## Table of density and bulk modulus for crystals that contain phosphorus

The table below gives the density and bulk modulus of 8 crystals that contain phosphorus, calculated with MACE-MPA-0 in MACE 0.3.16.

| crystal | density (g/cm³) | bulk modulus (GPa) |
|---|---|---|
| B3PN2 (Imm2) | 3.13 | 199.82 |
| YSc3Ga3In2P9 (P31m) | 4.54 | 89.91 |
| AlGaInP3 (Pm) | 3.71 | 83.17 |
| Al2GaIn2P5 (Cm) | 3.67 | 82.73 |
| Ga2InAsP2 (P3m1) | 4.55 | 67.79 |
| Al2Ga2Sb3P (P-4m2) | 4.47 | 58.18 |
| AlIn3Sb2P2 (Pmm2) | 4.79 | 53.25 |
| BaPd2SbP (P4mm) | 7.08 | 49.12 |

The highest bulk modulus belongs to B3PN2 (199.82 GPa), and the lowest bulk modulus to BaPd2SbP (49.12 GPa). Crystals with a higher bulk modulus tend, on the whole, to have a lower density. This does not hold for YSc3Ga3In2P9 and Al2GaIn2P5. The bulk modulus of YSc3Ga3In2P9 is higher, at 89.91 GPa against 82.73 GPa, but its density is higher, at 4.54 g/cm³ against 3.67 g/cm³. The mean bulk modulus is 53.52 GPa for the 3 crystals that contain antimony, against 104.68 GPa for the rest.

I should add that these calculations say nothing about whether every one of these crystals can be made. Some are known only on paper.